**Calculated band gap and density of crystals that contain hydrogen**

The table lists the band gap and density of 17 crystals that contain hydrogen, calculated with PBE+D3(BJ) in CP2K 2026.2.

\begin{tabular}{lrrr}
\hline
crystal & structure & band gap (eV) & density (g/cm³) \\
\hline
Sr5Ge3H & I4/mcm & 0.0 & 4.2 \\
Cu2HN & R3m & 0.0 & 6.1 \\
AuBiH4 & Cmmm & 0.0 & 8.8 \\
SrGaSnH & P3m1 & 0.4 & 5.3 \\
Cs2KTeH & P4/mmm & 1.6 & 3.8 \\
Cs5KTe2H2 & I4/mmm & 1.9 & 4.1 \\
CsCaH3 & cubic perovskite & 3.2 & 3.0 \\
BaHI & P4/nmm & 3.2 & 5.1 \\
K2MgH4 & I4/mmm & 3.5 & 1.7 \\
NaH & rock salt & 3.9 & 1.5 \\
LiAlH4 & I4\_1/a & 4.0 & 1.3 \\
Sr4H3F5 & P-43m & 4.8 & 3.8 \\
AlHO2 & Cmc2\_1 & 5.5 & 3.1 \\
AlH3O3 & P2\_12\_12\_1 & 5.9 & 2.8 \\
AlHO2 & Pmn2\_1 & 6.0 & 3.5 \\
AlHO2 & Pnnm & 6.1 & 3.6 \\
NaHF2 & R-3m & 6.8 & 2.1 \\
\hline
\end{tabular}

In most cases, the crystals with the higher density have the smaller band gap. A departure from this pattern appears for AlHO2 (Pnnm) and K2MgH4. The density is higher for AlHO2 (Pnnm) (3.6 g/cm³) than for K2MgH4 (1.7 g/cm³), yet the band gap is larger for AlHO2 (Pnnm) (6.1 eV) than for K2MgH4 (3.5 eV). Another counterexample is AlHO2 (Pmn2_1). Although its density (3.5 g/cm³) is higher than that of NaH (1.5 g/cm³), its band gap (6.0 eV) is larger than that of NaH (3.9 eV). Across the table, the density spans from 1.3 g/cm³ for LiAlH4 up to 8.8 g/cm³ for AuBiH4.